# Worked example: static permittivity, refractive index and elastic constant C44 of crystals of space group R-3m

Consider the following 16 crystals of space group R-3m. Their static permittivity, refractive index and elastic constant C44 were calculated using VASP 6.6.1 at the PBEsol level, and the results are given in the table.

| crystal | static relative permittivity | long-wavelength refractive index | C44 (GPa) |
|---|---|---|---|
| Cs2HF | 10 | 1.67 | 12 |
| SrPbF4 | 16 | 1.68 | 31 |
| CsLaS2 | 13 | 2.23 | 21 |
| CaZn3O4 | 25 | 2.24 | 56 |
| Tl2BrCl | 19 | 2.24 | 15 |
| Li4IN | 12 | 2.25 | 25 |
| KCu3O2 | 7 | 2.29 | 5 |
| CsYSe2 | 13 | 2.41 | 25 |
| Mg2Pt3O8 | 10 | 2.42 | 19 |
| CuScO2 | 14 | 2.46 | 19 |
| RbScSe2 | 15 | 2.60 | 28 |
| NaLaTe2 | 15 | 2.73 | 16 |
| Mg2TeSe | 21 | 2.82 | 39 |
| Zr3Sn3N8 | 25 | 2.90 | 65 |
| Sc2Al2GaN5 | 39 | 2.93 | 146 |
| YSc2InN4 | 52 | 3.19 | 105 |

The static permittivity and the elastic constant C44 broadly rise together: the crystals with a higher static permittivity are, for the most part, those with a higher elastic constant C44. This does not hold for every pair. Although the static permittivity of Tl2BrCl (19) is higher than that of Li4IN (12), the elastic constant C44 of Tl2BrCl is lower: 15 GPa against 25 GPa. If we group together the 4 crystals that contain nitrogen, their elastic constants C44 average 85 GPa. The other crystals average 24 GPa.